# Table of band gap, ionisation energy and electron affinity for films that contain oxygen

For 10 films that contain oxygen, band gap, ionisation energy and electron affinity were computed using LAK in VASP 6.6.1, and the results are collected below. The crystal structures were relaxed beforehand with r2SCAN.

```
crystal,crystal structure,film,band gap (eV),ionisation energy (eV),electron affinity (eV)
SnO2(001),Pbcn,7.9 Å,1.17,7.5,6.372
In2O3(0001),R-3c,7.3 Å,2.24,6.8,4.552
Ag2O(111),Pn-3m,10.9 Å,0.66,5.2,4.501
MgGeO3(001),Pnma,7.4 Å,2.57,7.1,4.486
NaNO2(010),Imm2,8.1 Å,2.23,6.6,4.386
Ba2YNbO6(110),Fm-3m,6.0 Å,2.50,5.2,2.749
LuOF(0001),R-3m,12.4 Å,4.87,6.9,1.991
Li2GeO3(100),Cmc2_1,14.5 Å,4.62,6.6,1.948
Mg5ZnO6(010),Cmmm,6.3 Å,2.80,4.6,1.838
LiBO2(010),P2_1/c,8.7 Å,5.89,6.8,0.899
```

Crystals with a larger band gap mostly have a smaller electron affinity, though not in every case. Compare LuOF(0001) with Mg5ZnO6(010). The band gap of LuOF(0001) is 4.87 eV, that of Mg5ZnO6(010) 2.80 eV, and yet the electron affinity of LuOF(0001) (1.991 eV) is larger than that of Mg5ZnO6(010) (1.838 eV). At 5.89 eV, the band gap of LiBO2(010) is the largest in the set, while Ag2O(111) sits at the bottom with 0.66 eV.